### Hafnium vacancies, calculated outward shift of the neighbours, defect formation energy and maximum shift of a host atom

Below are outward shift of the neighbours, defect formation energy and maximum shift of a host atom of 9 hafnium vacancies. All values come from PET-OMat-S calculations in UPET.

```
crystal,crystal structure,defect,mean outward shift of neighbours (Å),defect formation energy (eV),max. shift of a host atom (Å)
Hf2CN,P-3m1,"Hf vacancy, cell of 35 atoms",0.14,5.873,0.16
Hf3TiNbC5,R3m,"Hf vacancy (site 3 of 3), cell of 29 atoms",0.12,8.595,0.14
HfNbCrN3,P3m1,"Hf vacancy, cell of 23 atoms",0.11,2.411,0.13
ZrHf4N5,C2/m,"Hf vacancy (site 1 of 2), cell of 29 atoms",0.11,2.013,0.12
ZrHf5N6,P-6m2,"Hf vacancy (site 3 of 3), cell of 47 atoms",0.10,3.805,0.10
HfCo2,cubic Laves,"Hf vacancy, cell of 23 atoms",-0.05,2.015,0.46
BaHfS3,I4/mcm,"Hf vacancy, cell of 29 atoms",-0.08,8.348,0.47
ZrHfSe4,–,"Hf vacancy, sheet, cell of 23 atoms",-0.13,6.433,0.80
Zr2HfS6,P-3m1,"Hf vacancy, cell of 35 atoms",-0.15,2.801,1.67
```

In most cases, the outward shift of the neighbours decreases as the maximum shift of a host atom increases. The Hf vacancy in Hf2CN departs from this. Its maximum shift of a host atom is larger than that of the Hf vacancy in ZrHf5N6 (0.16 Å against 0.10 Å), yet its outward shift of the neighbours is larger (0.14 Å against 0.10 Å). Separating the 4 crystals that contain nitrogen gives a mean outward shift of the neighbours of 0.12 Å for them and -0.06 Å for the rest. The Hf vacancy in Hf2CN has the largest outward shift of the neighbours in the table, 0.14 Å. The smallest outward shift of the neighbours, -0.15 Å, belongs to the Hf vacancy in Zr2HfS6. The defects are neutral, and their energies are for atoms exchanged with the pure elements.